The values of net spin moments per atom in this table are calculated, not measured. They come from LDA+U runs in VASP 6.6.1 for 11 crystals of four elements. Before these calculations, each structure had been relaxed with PBE. Mean atomic masses are taken from the formulas.

```
crystal             mean atomic mass (u)  net moment per atom (μB)
Sc2AlRuO6 (I4/m)                   31.40                       0.1
V2AsPO8 (Amm2)                     27.98                       0.3
La2ScFeO6 (R-3)                    47.46                       0.5
La2GaFeO6 (R-3)                    49.94                       0.5
AlFeAs2O6 (R3m)                    32.87                       0.5
FeAgC2O6 (R-3)                     28.37                       0.5
ZrMn2WO8 (Amm2)                    42.74                       0.7
ZrFe2WO8 (Amm2)                    42.90                       0.8
GdTaP2Cl2 (R-3m)                   78.51                       1.2
LaGdGe2Sn2 (I-4m2)                113.14                       1.2
GdCdHgPt (F-43m)                  166.33                       1.8
```

The largest net spin moment per atom here is 1.8 μB, for GdCdHgPt. The smallest is 0.1 μB, for Sc2AlRuO6. Sorting by net spin moment per atom roughly sorts by mean atomic mass in the same direction. The match is not exact. ZrMn2WO8 has a larger net spin moment per atom than La2GaFeO6, at 0.7 μB against 0.5 μB. Yet its mean atomic mass is lower, at 42.74 u against 49.94 u. The 3 crystals that contain gadolinium have a mean net spin moment per atom of 1.4 μB. The others have a mean of 0.5 μB. Calculations of this kind do not show whether all of these crystals can be made. Some exist only on paper.